The Fermi velocity and density of states near the Fermi level given here for 14 crystals of three elements come from PBEsol calculations in SIESTA. The crystal structures were relaxed beforehand with LDA. The mean atomic mass is not calculated but follows from the formula.

| crystal | structure | mean Fermi velocity (×10⁵ m/s) | DOS within 0.2 eV of the Fermi level (states/eV per atom) | mean atomic mass (u) |
|---|---|---|---|---|
| TiTaSi2 | Cmmm | 4.6 | 0.5 | 71 |
| ZrTaN2 | P-6m2 | 4.7 | 0.3 | 75 |
| TaMoN2 | P-6m2 | 3.7 | 0.5 | 76 |
| MnFe2Si | Heusler | 1.4 | 1.0 | 49 |
| HfTaN2 | P-6m2 | 5.1 | 0.3 | 97 |
| CaHfPt2 | Amm2 | 4.7 | 0.5 | 152 |
| AlCo2Mo | Heusler | 2.2 | 1.0 | 60 |
| HfTiGe2 | Amm2 | 4.0 | 0.4 | 93 |
| TaNbN2 | P-6m2 | 4.7 | 0.2 | 75 |
| LiMg2Ga | Heusler | 6.7 | 0.2 | 31 |
| MnFePt | P3m1 | 3.3 | 1.2 | 102 |
| LiMg2Sn | Cm | 9.2 | 0.3 | 44 |
| PdPTe | Cm | 7.6 | 0.4 | 88 |
| TaVF | Cm | 3.8 | 0.5 | 84 |

Density of states near the Fermi level and Fermi velocity tend to run opposite ways: a higher density of states near the Fermi level mostly means a lower Fermi velocity. PdPTe is an exception: its density of states near the Fermi level is higher than that of TaNbN2 (0.4 states/eV per atom against 0.2 states/eV per atom), yet its Fermi velocity is higher (7.6 ×10⁵ m/s against 4.7 ×10⁵ m/s). The same reversal holds for CaHfPt2 relative to HfTiGe2: a higher density of states near the Fermi level (0.5 states/eV per atom against 0.4 states/eV per atom) together with a higher Fermi velocity (4.7 ×10⁵ m/s against 4.0 ×10⁵ m/s). Of these crystals, LiMg2Sn has the highest Fermi velocity, at 9.2 ×10⁵ m/s, and MnFe2Si the lowest Fermi velocity, at 1.4 ×10⁵ m/s.